Table of elastic constant C12 and formation energy for crystals that contain silver

Each row holds one of 6 crystals that contain silver. The columns give elastic constant C12 and formation energy. The values come from calculations with PET-OMat-S+D3(BJ) in UPET.

```
crystal     structure  C12 (GPa)  formation energy (eV/atom)
NaAgCl2           R3m      29.74                      -1.249
InAgCl4          R-3m      36.90                      -0.951
YAgTeSe           R3m      44.41                      -1.021
Al2CuAgTe4      I-42m      48.88                      -0.242
LiGa2AgS4       I-42m      57.30                      -0.840
AgBS2           I-42d      92.87                      -0.347
```

The formation energy is highest for Al2CuAgTe4 (-0.242 eV/atom). It is lowest for NaAgCl2 (-1.249 eV/atom). In most pairs of crystals, the one with the higher formation energy also has the higher elastic constant C12. Compare InAgCl4 with YAgTeSe. The formation energy of InAgCl4 is higher: -0.951 eV/atom against -1.021 eV/atom. The elastic constant C12 of InAgCl4 is lower: 36.90 GPa against 44.41 GPa.